### On the formation energy and volume per atom of crystals of space group P3m1 that contain nitrogen

The following table holds calculated formation energy and volume per atom for 11 crystals of space group P3m1 that contain nitrogen. The calculations used MACE-MPA-0+D3(BJ) and were run in MACE.

| crystal | formation energy (eV/atom) | volume per atom (Å³) |
|---|---|---|
| In2PN | 0.0188 | 20.219 |
| SiPbN2 | -0.2728 | 15.867 |
| Ga2PN | -0.2736 | 15.496 |
| AlGaPN | -0.4940 | 15.299 |
| Al2PN | -0.8124 | 14.826 |
| AlIn3N4 | -0.3409 | 14.420 |
| YGa2N3 | -0.7921 | 13.570 |
| AlGaIn2N4 | -0.4791 | 13.152 |
| ScGa2N3 | -0.9634 | 12.288 |
| Al2GaN3 | -1.2433 | 10.763 |
| ZnSiN2 | -0.6355 | 10.587 |

With 20.219 Å³, In2PN has the largest volume per atom of all, while the volume per atom of ZnSiN2, 10.587 Å³, is the smallest in the table. As a tendency, the formation energy is higher in those crystals whose volume per atom is larger. Compare Al2PN and AlGaIn2N4: the first has the larger volume per atom, 14.826 Å³ against 13.152 Å³, but its formation energy is lower, -0.8124 eV/atom against -0.4791 eV/atom. The series Al2PN 14.826 Å³, Ga2PN 15.496 Å³, In2PN 20.219 Å³ replaces one element by the next one down its group, and each replacement raises the volume per atom. The 4 crystals that contain phosphorus have a mean volume per atom of 16.460 Å³, the others one of 12.950 Å³.